Table 1 lists the work function, band gap and surface energy of 9 films that contain oxygen. I calculated all values with PBEsol in Quantum ESPRESSO.

| crystal | crystal structure | film | work function (eV) | band gap (eV) | surface energy (J/m²) |
|---|---|---|---|---|---|
| Sc2CO(10-10) | R-3m | 3.7 Å | 3.215 | 0.000 | 2.32 |
| IrO2(110) | Pa-3 | 3.4 Å | 5.054 | 0.000 | 1.98 |
| VO2(001) | Pnma | 8.4 Å | 4.473 | 0.000 | 1.10 |
| Sr2CuO3(001) | Immm | 12.5 Å | 2.138 | 0.000 | 0.65 |
| RhO2(100) | rutile | 6.7 Å | 6.319 | 0.000 | 1.76 |
| Ag3O4(010) | P2_1/c | 9.2 Å | 6.133 | 0.000 | 1.06 |
| OsO2(001) | rutile | 8.0 Å | 4.096 | 0.000 | 2.32 |
| Mg3Zn2O5(100) | C2/m | 12.9 Å | 5.144 | 0.000 | 2.66 |
| NiO(001) | rock salt | 10.2 Å | 4.529 | 0.000 | 0.46 |

At 2.66 J/m², the surface energy of Mg3Zn2O5(100) is the highest in the table. The lowest surface energy, 0.46 J/m², belongs to NiO(001). In this table I find no clear relation between the work function and the surface energy.